### Selenium-doped crystals: distance to the site's neighbours and maximum gap near the Fermi level

We ran PBEsol calculations in VASP on 8 selenium-doped crystals, and what you see in the table are the resulting distance to the site's neighbours and maximum gap near the Fermi level.

| crystal | crystal structure | defect | mean distance to neighbours (Å) | max. gap near the Fermi level (eV) |
|---|---|---|---|---|
| SiS2 | – | Se-doped, sheet, cell of 36 atoms | 2.291 | 1.49 |
| Al2SbAs | P-4m2 | Se-doped, cell of 32 atoms | 2.589 | 0.55 |
| PbTe | rock salt | Se-doped, cell of 32 atoms | 3.128 | 0.43 |
| WTe2 | – | Se-doped, sheet, cell of 36 atoms | 2.531 | 1.23 |
| Al3SbAs2 | Imm2 | Se-doped, cell of 30 atoms | 2.572 | 1.14 |
| MgF2 | P4_2/mnm | Se-doped, −1% biaxial strain in the (001) plane, cell of 24 atoms | 2.491 | 3.15 |
| Mg2AsCl | P3m1 | Se-doped, −1.2% biaxial strain in the (0001) plane, cell of 36 atoms | 2.506 | 1.10 |
| SnS2 | – | Se-doped, sheet, cell of 36 atoms | 2.686 | 1.45 |

The distance to the site's neighbours spans from 2.291 Å for Se-doped SiS2 up to 3.128 Å for Se-doped PbTe. There's a tendency here in the other direction. Where the distance to the site's neighbours is larger, the maximum gap near the Fermi level is usually smaller.

If you compare Se-doped SnS2 with Se-doped Mg2AsCl, it goes against the trend. Se-doped SnS2 has the larger distance to the site's neighbours (2.686 Å against 2.506 Å), and still its maximum gap near the Fermi level (1.45 eV) is larger than that of Se-doped Mg2AsCl (1.10 eV). If you look at Se-doped MgF2 and Se-doped Mg2AsCl, the distance to the site's neighbours is close, 2.491 Å versus 2.506 Å, but the maximum gap near the Fermi level is 3.15 eV versus 1.10 eV, which is a clear difference.